I've put the birefringences of 7 crystals of four elements into the table below. The figures come from PBE calculations run in VASP. The mean atomic mass isn't a calculated result, of course: it follows directly from the formula.

```
crystal      structure  mean atomic mass (u)  birefringence, extraordinary less ordinary index
ZrHfPb2O6         P4mm                    78                                           -0.0697
La2YScO6          P3m1                    51                                           -0.0386
CaHClO          P6_3mc                    23                                           -0.0243
PbBIF4           F-43m                    60                                            0.0000
Ti4NiPt3Si4      P-43m                    79                                            0.0000
ZnIn4CdO8        F-43m                    55                                            0.0000
Sr2HfSnO6         I4/m                    57                                            0.0281
```

I can't see any clear relation between birefringence and mean atomic mass in this table.